**Data set of crystals that contain hafnium with density and mean nearest-neighbour distance**

Listed below are the density and mean nearest-neighbour distance of 20 crystals that contain hafnium, as calculated with PET-OMat-S+D3(BJ) in UPET 0.3.1. Mean atomic masses are derived from the formulas and do not come from the calculations.

```
crystal	mean atomic mass (u)	density (g/cm³)	mean nearest-neighbour distance (Å)
Cs2HfCl6 (Fm-3m)	73.0	3.861	2.73
ZrHfS6 (Pm)	57.8	4.801	2.33
HfSn3S8 (C2/m)	65.9	4.883	2.57
ZrHfS4 (P-4m2)	66.3	5.466	2.51
ZrHf2S6 (R-3)	71.2	5.471	2.54
ZrHfSi2O8 (Amm2)	37.8	5.643	1.86
ZrHf4S10 (C2/m)	75.1	5.778	2.54
Zr3HfSi4S4 (I4mm)	57.7	5.827	2.58
Zr3HfSe8 (Pmm2)	90.3	5.834	2.59
Hf2TeSeS2 (Pm)	104.6	7.150	2.61
Hf4Si2GeSnO16 (P-4m2)	50.7	7.240	1.80
HfSiGeN4 (Cm)	47.9	7.405	1.87
HfTiO4 (P2_1)	48.4	7.601	1.99
HfGeO4 (P-4m2)	52.5	8.194	1.95
ZrHfO4 (P-4m2)	55.6	8.272	2.07
Hf3GeO8 (Immm)	61.3	8.627	1.99
Hf3TiO8 (I-42m)	59.3	9.071	1.98
BaHf2PbO6 (P4/mmm)	79.8	9.228	2.24
HfO2 (P4_2/mnm)	70.2	9.296	2.09
HfO2 (fluorite)	70.2	10.879	2.19
```

Of all entries, Cs2HfCl6 has the largest mean nearest-neighbour distance (2.73 Å) and Hf4Si2GeSnO16 the smallest (1.80 Å). A larger mean nearest-neighbour distance usually goes with a higher mean atomic mass in this table, with some exceptions. Not every pair follows this. Zr3HfSi4S4 has a larger mean nearest-neighbour distance than HfO2 (P4_2/mnm), 2.58 Å against 2.09 Å, yet its mean atomic mass is lower: 57.7 u against 70.2 u.